Covered here: 14 crystals of three elements, each with its elastic constant C44, maximum zone-centre phonon frequency without LO shift and elastic constant C12 as calculated by PET-MAD-S 1.6 in UPET 0.3.1.

| crystal | structure | C44 (GPa) | max. phonon at Γ, no LO shift (cm⁻¹) | C12 (GPa) |
|---|---|---|---|---|
| Ba2MgF6 | P-3m1 | 33 | 573.4 | 73.1 |
| Ta2NbN3 | P-62c | 181 | 686.7 | 207.8 |
| HgGeTe2 | R-3m | 9 | 149.3 | 34.9 |
| CdSn2As2 | R-3m | 8 | 179.2 | 35.1 |
| Ga2BN3 | R3 | 119 | 948.7 | 156.2 |
| GaAlN2 | R-3m | 147 | 771.1 | 137.3 |
| Al4CuW | I4/mmm | 75 | 378.2 | 90.1 |
| CaIn2O4 | spinel | 61 | 601.0 | 119.1 |
| TiAl2Cu | P4/mmm | 113 | 296.1 | 54.3 |
| Cu3Ag3Au2 | P4mm | 50 | 195.4 | 91.7 |
| K5AgTe3 | P-62m | 1 | 146.3 | 17.3 |
| LaTlHg2 | Heusler | 18 | 101.8 | 48.6 |
| VWN | P4/nmm | 86 | 554.2 | 270.4 |
| GeSn3C2 | P3m1 | 40 | 597.7 | 50.8 |

As a rule, though not always, the entries with a higher elastic constant C44 also show a higher elastic constant C12. GaAlN2 and VWN run against this tendency: GaAlN2 has the higher elastic constant C44 of the two (147 GPa against 86 GPa), yet its elastic constant C12 is lower (137.3 GPa against 270.4 GPa).

The comparison of TiAl2Cu with CaIn2O4 runs against the tendency too: elastic constant C44 is 113 GPa for TiAl2Cu and 61 GPa for CaIn2O4, so TiAl2Cu has the higher elastic constant C44, but elastic constant C12 is 54.3 GPa for TiAl2Cu and 119.1 GPa for CaIn2O4, which makes it lower for TiAl2Cu. At 270.4 GPa, the elastic constant C12 of VWN is the highest listed. K5AgTe3 sits at the other end with 17.3 GPa.